Below are the elastic constant C44 and lattice parameter a of 12 crystals with the rock-salt structure. Each value was computed with LDA in SIESTA 5.4.2.

| crystal | C44 (GPa) | a (Å) |
|---|---|---|
| AlN | 334 | 4.0159 |
| TaN | 58 | 4.3481 |
| NbC | 183 | 4.4359 |
| ZrN | 125 | 4.5318 |
| LiCl | 29 | 4.9762 |
| PbO | 33 | 5.1502 |
| CdS | 32 | 5.3501 |
| YP | 47 | 5.5606 |
| ZnTe | 19 | 5.6524 |
| GeSn | 9 | 5.7032 |
| YAs | 42 | 5.7077 |
| SnBi | 12 | 6.2309 |

With some exceptions, the crystals with higher elastic constants C44 are those with smaller lattice parameters a. YP and LiCl run against this tendency. Although the elastic constant C44 of YP is higher, 47 GPa as against 29 GPa, its lattice parameter a (5.5606 Å) is larger than that of LiCl (4.9762 Å). Of the crystals in the table, 3 contain nitrogen. Their mean lattice parameter a is 4.2986 Å, against 5.4186 Å for the remaining crystals. The lattice parameter a is largest for SnBi (6.2309 Å) and smallest for AlN (4.0159 Å).